Mean nearest-neighbour distance and Debye temperature of crystals that contain selenium

The table below lists the mean nearest-neighbour distance and Debye temperature of 16 crystals that contain selenium, all calculated with PET-MAD-S 1.6 in UPET.

| crystal | structure | mean nearest-neighbour distance (Å) | elastic Debye temperature (K) |
|---|---|---|---|
| Pb3TeSeS | P3m1 | 3.0816 | 184 |
| MgHgTeSe | R3m | 2.7004 | 169 |
| CdHg2Se3 | P3m1 | 2.6701 | 149 |
| Hg4Te2SeS | Cm | 2.6680 | 134 |
| HgCdSe2 | Pmn2_1 | 2.6595 | 161 |
| Zn3Cd3Te4Se2 | Pm | 2.6099 | 196 |
| Mg3Hg2Se5 | I-4m2 | 2.6086 | 194 |
| Tl5CuSe8 | P-42m | 2.5864 | 157 |
| BaW2Se6 | C2/m | 2.5439 | 201 |
| Zn3Cd2PbSe6 | Cm | 2.5309 | 195 |
| Sn4Se7S | P1 | 2.5137 | 160 |
| Ga2TeSe2 | I4_1md | 2.4563 | 210 |
| ZnGaAuSe3 | Cm | 2.4337 | 202 |
| Mg3Zn3SeS5 | P3m1 | 2.3906 | 334 |
| Zn2AlAgSeS3 | Cm | 2.3316 | 287 |
| Be4CdSe4S | Imm2 | 2.2526 | 389 |

The Debye temperature tends to run against the mean nearest-neighbour distance, being lower for most crystals whose mean nearest-neighbour distance is larger. Zn3Cd3Te4Se2 and Sn4Se7S go against this tendency: with a mean nearest-neighbour distance of 2.6099 Å, Zn3Cd3Te4Se2 exceeds Sn4Se7S (2.5137 Å) in this respect, yet its Debye temperature, 196 K, is higher than that of Sn4Se7S, 160 K. At one end of the range sits Pb3TeSeS, whose mean nearest-neighbour distance is 3.0816 Å, and at the other end sits Be4CdSe4S, with 2.2526 Å.